# Calculated minimum optical phonon frequency, density and maximum zone-centre phonon frequency without LO shift of crystals that contain gold

Here we compare 8 crystals that contain gold. For each, the table gives the minimum optical phonon frequency, density and maximum zone-centre phonon frequency without LO shift. These were calculated with r2SCAN, using VASP 6.6.1.

| crystal | min. optical phonon at Γ (cm⁻¹) | density (g/cm³) | max. phonon at Γ, no LO shift (cm⁻¹) |
|---|---|---|---|
| AlInAu6 (P4/mmm) | 35.52 | 15.6 | 186 |
| ThAu2 (P6/mmm) | 63.01 | 15.2 | 143 |
| In3AuSb2Te2 (P-4m2) | 17.86 | 6.3 | 179 |
| InAu (P4/mmm) | 48.82 | 12.6 | 86 |
| AuCSN (P6_3mc) | -89.29 | 5.0 | 2231 |
| InAuTe2 (I-42d) | 16.58 | 7.1 | 165 |
| AlAuSe2 (P-3m1) | -54.52 | 7.9 | 321 |
| AuSb2 (Pa-3) | 45.85 | 9.6 | 164 |

AlInAu6 has the highest density here, 15.6 g/cm³. AuCSN has the lowest, 5.0 g/cm³. Crystals with a higher density mostly have a higher minimum optical phonon frequency as well. This is a tendency, not a strict rule. Compare AlInAu6 with InAu. The density of AlInAu6 is higher, 15.6 g/cm³ against 12.6 g/cm³. But the minimum optical phonon frequency of AlInAu6 is lower, 35.52 cm⁻¹ against 48.82 cm⁻¹. A phonon frequency below zero appears in this table. This sign denotes an imaginary frequency. So the structure is not stable in this form.